This table gives calculated values of maximum gap near the Fermi level and distance to the site's neighbours for 8 point defects in crystals that contain selenium. The calculations were done with PBEsol in GPAW 26.7.0.

```
crystal,crystal structure,defect,max. gap near the Fermi level (eV),mean distance to neighbours (Å)
Li2AlInSe4,I-4,"Ga-doped, cell of 32 atoms",2.1,2.4233
Ga2CdSe4,I-4,"Hg-doped, cell of 35 atoms",1.2,2.6477
LiGaSe2,P-4m2,"Cd-doped, cell of 32 atoms",1.1,2.6179
GeSe2,I-42d,10% Al,1.1,2.4000
Ga2In2SeS3,–,"25% Ge, sheet",1.0,2.4964
PtSn2Se5S,–,"16.7% In, sheet",0.9,2.7096
Sc2Te2Se,–,"12.5% Ge, sheet",0.4,2.5534
ZrSe2,–,"4.17% P, sheet",0.2,2.5215
```

Knowing the distance to the site's neighbours of a crystal in this table tells us little about its maximum gap near the Fermi level. Of the crystals in the table, Ga-doped Li2AlInSe4 has the largest maximum gap near the Fermi level, at 2.1 eV, and ZrSe2 with 4.17% P has the smallest, at 0.2 eV.